# Calculated formation energy, Debye temperature and bulk modulus of crystals that contain aluminium

The table lists the formation energy, Debye temperature and bulk modulus of 11 crystals that contain aluminium, calculated with SevenNet-0+D3(BJ) in SevenNet 0.13.0.

```
crystal,structure,formation energy (eV/atom),elastic Debye temperature (K),bulk modulus (GPa)
AlHgAsSe,R3m,-0.319,195.3,57.6
Al2SbAs,P-4m2,-0.251,264.4,62.5
Al3Ga4As7,P1,-0.371,299.0,68.4
AlGaInP3,Cm,-0.388,330.6,80.9
Al2In4AsPN4,Cm,-0.186,282.4,86.5
AlInCu2O4,Imm2,-1.590,402.2,147.8
Lu2AlGaO6,Cm,-3.021,408.8,154.3
La2ScAlO6,C2/m,-3.550,459.8,164.2
AlGaCu2O4,P-3m1,-1.746,484.0,172.7
ScAlGaN3,Cc,-1.304,585.0,175.4
Al2Ga3InN6,P31m,-0.824,593.4,183.3
```

Al2Ga3InN6 has the highest bulk modulus, at 183.3 GPa. AlHgAsSe has the lowest, at 57.6 GPa. Crystals with a higher bulk modulus mostly have a higher Debye temperature as well. An exception appears with Al2In4AsPN4, whose bulk modulus of 86.5 GPa exceeds that of Al3Ga4As7 (68.4 GPa). Its Debye temperature, 282.4 K, is nevertheless lower than that of Al3Ga4As7, 299.0 K. Averaged over the 4 crystals that contain arsenic, the bulk modulus is 68.8 GPa. For the rest it is 154.1 GPa.